Let us work through a set of 13 crystals of space group Pm. Their bulk modulus and estimated Vickers hardness were calculated with VASP 6.6.1 at the PBEsol level and are listed below.

```
crystal	bulk modulus (GPa)	estimated Vickers hardness (GPa)
Al3GaSb2AsP	64.38	5.17
Ga6Sb3AsP2	62.04	5.38
In3SbAsP	53.01	3.81
GaIn3Sb3P	48.26	3.35
Al2In2SbAsP2	63.50	4.78
Al2GaBP2N2	141.66	11.05
AlGa2InSb4	49.89	4.14
B4PN3	287.62	39.48
Al4SbAs2P	69.49	5.62
Al6As5P	74.65	6.11
Al4AsP3	83.07	6.41
Al5B3N8	241.63	20.35
Al2GaInSb3As	52.47	4.04
```

Of all the crystals listed, B4PN3 has the highest estimated Vickers hardness, 39.48 GPa, while GaIn3Sb3P has the lowest, 3.35 GPa. As a rule, bulk modulus and estimated Vickers hardness move together in this table. A higher bulk modulus tends to come with a higher estimated Vickers hardness, though not in every case. Compare In3SbAsP and AlGa2InSb4. In3SbAsP has the higher bulk modulus, 53.01 GPa against 49.89 GPa. But its estimated Vickers hardness, 3.81 GPa, is lower than the 4.14 GPa of AlGa2InSb4. Splitting the table helps here. The 3 crystals that contain boron average 23.63 GPa in estimated Vickers hardness, while the rest average 4.88 GPa.